This data set lists the maximum gap near the Fermi level and maximum atomic spin moment of 12 point defects in crystals that contain oxygen, all calculated with r2SCAN+rVV10 in VASP. The calculations start from crystal structures that had previously been relaxed with r2SCAN.

```
crystal,crystal structure,defect,max. gap near the Fermi level (eV),max. spin moment of an atom (μB)
SrWO4,I4_1/a,"Ta-doped, cell of 24 atoms",4.5,0.2
TiO2,Pbcn,"Ti vacancy, cell of 23 atoms",1.5,0.7
GeO2,Pbcn,25% Ag,1.5,0.4
Mg2TiGeO6,R3,"Ga-doped, cell of 40 atoms",3.7,0.1
Na3SbO4,P-43n,"Ge-doped, cell of 32 atoms",2.8,0.2
CaH2CClO3,C2/m,"Te-doped, cell of 32 atoms",1.9,0.5
Zr3SiO8,P-43m,"Zr vacancy, cell of 47 atoms",3.0,0.7
Zn2SiO4,I-42d,"In-doped, cell of 28 atoms",2.6,0.1
SiO2,P2_13,"Si vacancy (site 1 of 2), cell of 23 atoms",4.1,0.7
Al2O3,R3m,"Pb-doped, cell of 35 atoms",2.4,0.3
BPO4,I-4,"B-on-P antisite, cell of 30 atoms",6.5,0.4
HfSn3O8,C222,4.17% N,2.0,0.6
```

In this table, the maximum gap near the Fermi level and the maximum atomic spin moment show no clear relation to each other.